# Crystals that contain arsenic: mean nearest-neighbour distance and density

Using UPET at the PET-OMat-S+D3(BJ) level, we obtain the mean nearest-neighbour distance and density for 14 crystals that contain arsenic. The table below summarizes them. The formula of each crystal fixes its mean atomic mass, so this column is not a computed result.

| crystal | structure | mean nearest-neighbour distance (Å) | mean atomic mass (u) | density (g/cm³) |
|---|---|---|---|---|
| As2H2C9S2Cl2 | P-1 | 1.46 | 23.23 | 2.48 |
| Al3AsPN | P3m1 | 2.14 | 33.47 | 3.20 |
| AlB3As2P2 | Cm | 2.05 | 33.90 | 3.88 |
| MgSnAs2 | I-42d | 2.61 | 73.21 | 4.43 |
| Al2Ga3As5 | Imm2 | 2.46 | 63.77 | 4.63 |
| AsI3 | P6_3 | 2.63 | 113.91 | 4.88 |
| AlGa3SbAs3 | Cm | 2.48 | 72.83 | 4.97 |
| AlIn2SbAs2 | P3m1 | 2.59 | 88.04 | 5.13 |
| Ga7Sb3As3P | P1 | 2.47 | 79.22 | 5.29 |
| AlGa6InSb6As2 | Imm2 | 2.59 | 90.03 | 5.31 |
| In12BiSb2As3P6 | P1 | 2.60 | 93.37 | 5.39 |
| In7Sb3As3P | P1 | 2.66 | 101.77 | 5.50 |
| In3SbAs2 | Cm | 2.68 | 102.68 | 5.56 |
| As2Te2S | C2/m | 2.62 | 87.42 | 5.80 |

A higher mean atomic mass tends to go with a larger mean nearest-neighbour distance in this table. One exception concerns AlIn2SbAs2 and MgSnAs2: AlIn2SbAs2 has the higher mean atomic mass, 88.04 u compared with 73.21 u, but its mean nearest-neighbour distance, 2.59 Å, is smaller than the 2.61 Å of MgSnAs2. A comparison of AlGa6InSb6As2 with As2Te2S gives one more exception. The mean atomic mass is higher for AlGa6InSb6As2 (90.03 u) than for As2Te2S (87.42 u), but the mean nearest-neighbour distance is smaller for AlGa6InSb6As2 (2.59 Å) than for As2Te2S (2.62 Å). In3SbAs2 shows the largest mean nearest-neighbour distance in the table (2.68 Å), while As2H2C9S2Cl2 shows the smallest (1.46 Å).

The calculations say nothing about whether all of these crystals can be made. Some of them are purely hypothetical.